Density of states near the Fermi level and mean nearest-neighbour distance of films that contain silicon

We calculated the density of states near the Fermi level and mean nearest-neighbour distance of 6 films that contain silicon. The method was PBEsol. The calculations ran in GPAW.

\begin{tabular}{lrrrr}
\hline
crystal & crystal structure & film & DOS within 0.2 eV of the Fermi level (states/eV per atom) & mean nearest-neighbour distance (Å) \\
\hline
TiTaSi4(110) & F222 & 4.1 Å & 0.693 & 2.51 \\
Si2Ge3C(11-20) & P3m1 & 7.4 Å & 0.244 & 2.15 \\
YAlSi(110) & Cmcm & 14.8 Å & 0.456 & 2.71 \\
Mg2Cu3Si(10-10) & P6\_3/mmc & 8.6 Å & 0.318 & 2.52 \\
MnCoSi(010) & Pnma & 5.4 Å & 0.750 & 2.30 \\
BaSi2(11-20) & P-3m1 & 6.1 Å & 0.534 & 2.75 \\
\hline
\end{tabular}

No crystal in the table has a mean nearest-neighbour distance above that of BaSi2(11-20), which is 2.75 Å. No crystal has one below that of Si2Ge3C(11-20), which is 2.15 Å. The density of states near the Fermi level does not tell us much about the mean nearest-neighbour distance here.